## Results for crystals of space group R3m: minimum optical phonon frequency and effective hole mass

For 10 crystals of space group R3m, the minimum optical phonon frequency and effective hole mass were calculated with PBE using VASP. The results are collected in the following table. The mean atomic mass is obtained from the formula of each compound and is therefore not an outcome of the calculations.

| crystal | min. optical phonon at Γ (cm⁻¹) | hole mass (mₑ) | mean atomic mass (u) |
|---|---|---|---|
| ZrSiC2 | 135.67 | 0.83 | 35.8 |
| KIO3 | 83.42 | 0.66 | 42.8 |
| Al2SbP | 74.54 | 0.22 | 51.7 |
| Al4Ga3As7 | 35.52 | 0.15 | 60.1 |
| PbTiO3 | 60.71 | 0.58 | 60.6 |
| AlInAsP | 69.03 | 0.18 | 61.9 |
| Mg2AsI | 41.90 | 0.33 | 62.6 |
| BeHgS2 | 57.95 | 0.34 | 68.4 |
| MgPbS2 | 36.26 | 1.49 | 73.9 |
| CsGeBr3 | 18.55 | 0.19 | 89.1 |

Ordering the crystals by minimum optical phonon frequency shows that the mean atomic mass mostly runs the other way. Those with a higher minimum optical phonon frequency usually have a lower mean atomic mass. The trend does not hold for all pairs. The minimum optical phonon frequency of BeHgS2 is higher than that of Al4Ga3As7 (57.95 cm⁻¹ against 35.52 cm⁻¹), but its mean atomic mass is higher (68.4 u against 60.1 u). The minimum optical phonon frequency ranges from 18.55 cm⁻¹ for CsGeBr3 to 135.67 cm⁻¹ for ZrSiC2.